**Calculated effective hole mass, effective electron mass, minimum direct gap and formation energy for crystals that contain selenium**

For 7 crystals that contain selenium I computed the effective hole mass, effective electron mass, minimum direct gap and formation energy with optB88-vdW in VASP 6.6.1, and the results are collected in the table below.

```json
[
  {"crystal": "Zn4TeSe3 (P-43m)", "hole mass (mₑ)": 0.18, "electron mass (mₑ)": 0.076, "minimum direct gap (eV)": 0.9, "formation energy (eV/atom)": -0.63},
  {"crystal": "AlAgSeS (I2_12_12_1)", "hole mass (mₑ)": 1.07, "electron mass (mₑ)": 0.174, "minimum direct gap (eV)": 1.5, "formation energy (eV/atom)": -0.79},
  {"crystal": "MgCu2SiSe2S2 (Fmm2)", "hole mass (mₑ)": 0.49, "electron mass (mₑ)": 0.177, "minimum direct gap (eV)": 1.1, "formation energy (eV/atom)": -0.70},
  {"crystal": "ScZnAsSe (R3m)", "hole mass (mₑ)": 1.58, "electron mass (mₑ)": 0.180, "minimum direct gap (eV)": 1.6, "formation energy (eV/atom)": -0.81},
  {"crystal": "Mg4TeSe3 (P-43m)", "hole mass (mₑ)": 0.49, "electron mass (mₑ)": 0.212, "minimum direct gap (eV)": 2.1, "formation energy (eV/atom)": -1.24},
  {"crystal": "BiSeS (C2/m)", "hole mass (mₑ)": 0.45, "electron mass (mₑ)": 0.261, "minimum direct gap (eV)": 0.9, "formation energy (eV/atom)": -0.38},
  {"crystal": "HfSe2 (CdI2 type)", "hole mass (mₑ)": 0.30, "electron mass (mₑ)": 0.455, "minimum direct gap (eV)": 1.4, "formation energy (eV/atom)": -1.38}
]
```

The formation energy and the minimum direct gap broadly run against each other here: where the first is higher, the second is usually smaller. One pair that goes against the trend is ScZnAsSe and HfSe2. The formation energy is -0.81 eV/atom for ScZnAsSe and -1.38 eV/atom for HfSe2, while the minimum direct gap is 1.6 eV and 1.4 eV, so the minimum direct gap of ScZnAsSe is larger despite its higher formation energy.